The table lists the net spin moment per atom and band gap on the k-point mesh of 11 crystals of space group P1, calculated with r2SCAN in VASP. Before these calculations, all structures had been relaxed with PBE+U. A gap below 0.1 eV counts as zero.

| crystal | net moment per atom (μB) | gap on the k-point mesh (eV) |
|---|---|---|
| Li3Mn3AgO6 | 0.00 | 0.5 |
| RbCrF5 | 0.00 | 0.8 |
| Mg2MnFe2O5 | 0.00 | 1.1 |
| Na6V2PtF18 | 0.07 | 0.8 |
| Cs4CaCo3F12 | 0.15 | 1.8 |
| NbNiO3 | 0.20 | 0.0 |
| Al2FeO4F | 0.21 | 1.7 |
| Li6FeO4 | 0.36 | 0.8 |
| Cs2V2Cr2O9 | 0.40 | 0.7 |
| Rb4CdCo3F12 | 0.45 | 1.6 |
| CaCr2Ni2O8 | 0.46 | 0.0 |

Sorting by band gap on the k-point mesh gives no clear order in net spin moment per atom.

Whether each of these crystals can be made is not shown by calculations of this kind. Some of them exist only on paper.